## Crystals that contain sodium and their calculated refractive index and linear thermal expansion coefficient at 300 K

The table lists the refractive index and linear thermal expansion coefficient at 300 K of 8 crystals that contain sodium, calculated with PBEsol in Quantum ESPRESSO.

| crystal | long-wavelength refractive index | linear thermal expansion at 300 K (×10⁻⁶/K) |
|---|---|---|
| NaRhO2 (R-3m) | 2.6 | 11.2 |
| NaLiNb2O6 (R3) | 2.3 | 20.4 |
| NaLi3Te2 (Pn-3m) | 2.2 | 26.0 |
| Na7LiS4 (P-43m) | 1.9 | 27.0 |
| Na5Li3Te4 (P-43m) | 2.1 | 28.0 |
| Na3LiTe2 (Pn-3m) | 2.1 | 30.8 |
| Na2BrCl (P4/mmm) | 1.7 | 41.1 |
| NaReO4 (I4_1/a) | 1.8 | 41.9 |

Crystals with a larger linear thermal expansion coefficient at 300 K tend to have a lower refractive index. Na3LiTe2 and Na7LiS4 run counter to this trend. The linear thermal expansion coefficient at 300 K is 30.8 ×10⁻⁶/K for Na3LiTe2 and 27.0 ×10⁻⁶/K for Na7LiS4, whereas the refractive index is 2.1 and 1.9, so that the refractive index of Na3LiTe2 is higher despite its larger linear thermal expansion coefficient at 300 K. The lowest refractive index in the table is that of Na2BrCl (1.7), and the highest refractive index is that of NaRhO2 (2.6).